## Computed mean nearest-neighbour distance, density and band gap of crystals that contain magnesium

We compute the mean nearest-neighbour distance, density and band gap of 7 crystals that contain magnesium with LDA, using GPAW 26.7.0, and collect the results in the table.

```
crystal    structure  mean nearest-neighbour distance (Å)  density (g/cm³)  band gap (eV)
MgAg3     Cu3Au type                                 2.85              8.9           0.00
MgHg2AsP        P3m1                                 2.68              8.5           0.00
MgTl       CsCl type                                 3.08              8.4           0.00
BaMg2Bi2       P-3m1                                 3.04              6.2           0.67
MgScNO        P4/mmm                                 2.15              4.1           0.70
MgO        NiAs type                                 2.09              3.7           4.66
Mg3BN3        P4/mmm                                 1.74              2.9           0.28
```

Crystals with a larger band gap mostly have a lower density. One exception involves MgScNO and Mg3BN3. The band gap of MgScNO is larger (0.70 eV against 0.28 eV), but its density is higher (4.1 g/cm³ against 2.9 g/cm³).